Table of formation energy and density: crystals that contain titanium

For 18 crystals that contain titanium, the formation energy and density given here were computed at the MACE-MPA-0 level using MACE. The mean atomic mass is not a calculated result but follows directly from the chemical formula.

| crystal | formation energy (eV/atom) | mean atomic mass (u) | density (g/cm³) |
|---|---|---|---|
| TiCoCuPt (Pmmm) | -0.4662 | 91.4 | 11.4 |
| TiTaC (R3m) | -0.6173 | 80.3 | 9.9 |
| Hf3Ti2Nb2C7 (Imm2) | -0.8356 | 64.4 | 9.2 |
| Ti2SnPb3O9 (Cmmm) | -2.1269 | 65.3 | 8.3 |
| TiCoCu2 (Pmmm) | 0.0007 | 58.5 | 7.6 |
| BaTiPb2O6 (P4mm) | -2.1463 | 69.6 | 7.5 |
| ZrTiGe (I4/mmm) | -0.4861 | 70.6 | 6.3 |
| Sr2HfTiO6 (C2/m) | -3.4143 | 49.8 | 6.3 |
| TiVGe (I4/mmm) | -0.5722 | 57.1 | 6.3 |
| Ba3ZrTi2O9 (P4/mmm) | -3.2577 | 49.5 | 5.9 |
| BaSr2Ti2SnO9 (P3m1) | -2.9544 | 44.7 | 5.7 |
| BaSrZrTiO6 (P4/nmm) | -3.3111 | 46.0 | 5.5 |
| Ba2CaTi3O9 (Cmmm) | -3.2170 | 40.2 | 5.3 |
| Mg2HfTiO6 (Pmm2) | -2.9617 | 37.1 | 4.4 |
| Ti2AlN (P6_3/mmc) | -1.2048 | 34.2 | 4.3 |
| Ti3O5 (Cmcm) | -3.1096 | 27.9 | 4.0 |
| MgTiO3 (Pnma) | -3.0255 | 24.0 | 3.9 |
| K4TiO4 (P-1) | -2.2054 | 29.8 | 2.5 |

The densities range from 2.5 g/cm³ for K4TiO4 to 11.4 g/cm³ for TiCoCuPt. Crystals with a higher density tend to have a higher mean atomic mass as well, although the trend is not without exceptions. One departure concerns Hf3Ti2Nb2C7 and ZrTiGe. The density is 9.2 g/cm³ for Hf3Ti2Nb2C7 and 6.3 g/cm³ for ZrTiGe, while the mean atomic mass is 64.4 u and 70.6 u respectively, so the mean atomic mass of Hf3Ti2Nb2C7 is lower despite the higher density. Density is mean atomic mass over volume per atom. For ZrTiGe, the volume per atom of 18.5 Å³ exceeds the 11.6 Å³ of Hf3Ti2Nb2C7 by enough to make ZrTiGe the less dense of the two, even though its atoms are heavier. Averaged over the 11 crystals that contain oxygen, the density is 5.4 g/cm³. The remaining crystals average 7.9 g/cm³.